Crystals that contain tantalum: calculated Young's modulus and elastic constant C44

The Young's modulus and elastic constant C44 of 10 crystals that contain tantalum were calculated with PBEsol in the unnamed code, and the results are collected in the following table.

```
crystal	structure	Young's modulus (GPa)	C44 (GPa)
Ta2NbP3	P-62c	146	84
Ta3NbC4	P4/mmm	534	174
Ta3Ir	Pm-3n	337	100
TaWMoC2	R3m	372	130
Ta2ZnMo	Heusler	131	89
TaVAl6	P4/mmm	254	108
Sr2HfTaO6	P4/mmm	223	59
TiTaSi2	P-6m2	175	124
Ta3WMo2	P4/mmm	223	67
Ta3Al4C6	R-3m	366	147
```

Of all the crystals in the table, Ta3NbC4 has the highest elastic constant C44, 174 GPa, and Sr2HfTaO6 the lowest, 59 GPa. As a rule, though not without exceptions, a higher elastic constant C44 goes together with a higher Young's modulus in this table. One exception is Ta2ZnMo compared with Sr2HfTaO6. Its elastic constant C44 of 89 GPa exceeds the 59 GPa of Sr2HfTaO6, while its Young's modulus of 131 GPa is lower than the 223 GPa of Sr2HfTaO6. Once more the tendency fails for TiTaSi2 and Ta3Ir. Of the two, TiTaSi2 shows the higher elastic constant C44, 124 GPa against 100 GPa, but TiTaSi2's Young's modulus of 175 GPa is lower than the value of 337 GPa obtained for Ta3Ir. Among the crystals, 3 contain carbon. Their mean elastic constant C44 is 150 GPa, against 90 GPa for the others.